## Computed values of maximum atomic spin moment and density of states near the Fermi level for crystals that contain manganese

The maximum atomic spin moment and density of states near the Fermi level of 11 crystals that contain manganese were obtained from WC calculations run in FLEUR, and the results are tabulated here. Before these calculations, all structures had been relaxed with PBE. The column of mean atomic mass was derived from the formulas alone.

```
crystal	structure	max. spin moment of an atom (μB)	mean atomic mass (u)	DOS within 0.2 eV of the Fermi level (states/eV per atom)
MnPd3	I4/mmm	4.021	93.5	0.896
MnCrTe2	P4/mmm	4.181	90.5	0.506
MnCrSe2	P4/mmm	4.216	66.2	0.484
MnZnNi2	Pmmm	3.332	59.4	0.450
MnFeCo6	P4/mmm	2.540	58.0	1.519
MnNi3	Cu3Au type	3.138	57.8	1.084
MnNi	P4/mmm	3.483	56.8	0.709
MnFe4Ni2	R-3m	2.488	56.5	1.631
MnFe2	CdI2 type	2.070	55.5	1.281
MnS	NiAs type	3.911	43.5	0.701
Mg7Mn	Fm-3m	3.825	28.1	0.684
```

Where the density of states near the Fermi level was higher, the maximum atomic spin moment was usually smaller. MnPd3 and MnZnNi2 went against this. With a density of states near the Fermi level of 0.896 states/eV per atom, MnPd3 exceeded MnZnNi2, at 0.450 states/eV per atom, yet the maximum atomic spin moment of MnPd3 was 4.021 μB and thus larger than the 3.332 μB of MnZnNi2. The highest density of states near the Fermi level in the table, 1.631 states/eV per atom, was found for MnFe4Ni2. The lowest, 0.450 states/eV per atom, was found for MnZnNi2.